Calculations with BEEF-vdW in VASP have given us the mean nearest-neighbour distance and density of states near the Fermi level of 13 crystals of three elements, which are set out in the table below. The mean atomic mass depends only on the formula, so it is not an outcome of the calculations.

| crystal | structure | mean nearest-neighbour distance (Å) | DOS within 0.2 eV of the Fermi level (states/eV per atom) | mean atomic mass (u) |
|---|---|---|---|---|
| TaCo2Ru | P4/mmm | 2.6433 | 1.065 | 100 |
| TiTa3Si2 | Fmm2 | 2.5963 | 0.627 | 108 |
| Al4CoIr2 | R-3m | 2.5245 | 0.559 | 79 |
| RuWO4 | Cmmm | 1.9799 | 0.489 | 58 |
| NbSiC2 | P6_3mc | 1.9647 | 0.465 | 36 |
| Au4TeSe5 | I4/m | 2.7835 | 0.453 | 131 |
| AlCu2Sn3 | Fmm2 | 2.7978 | 0.399 | 85 |
| Ti3NiS6 | R-3 | 2.4105 | 0.393 | 39 |
| Ti4C3O | R-3m | 2.1216 | 0.383 | 30 |
| SrCu2O3 | Cmmm | 2.0514 | 0.344 | 44 |
| Al4CoCu | C2/m | 2.5841 | 0.331 | 38 |
| InBSb2 | P3m1 | 2.4727 | 0.279 | 92 |
| TaInRu2 | Heusler | 2.7670 | 0.159 | 124 |

In most cases, the crystals whose mean atomic mass is higher are also those whose mean nearest-neighbour distance is larger. Against this trend, TiTa3Si2 combines a higher mean atomic mass than AlCu2Sn3 (108 u versus 85 u) with a mean nearest-neighbour distance that is smaller (2.5963 Å versus 2.7978 Å). With a mean atomic mass of 58 u against 38 u for Al4CoCu, RuWO4 too has the higher mean atomic mass of its pair, and yet its mean nearest-neighbour distance, at 1.9799 Å, is smaller than the 2.5841 Å found for Al4CoCu.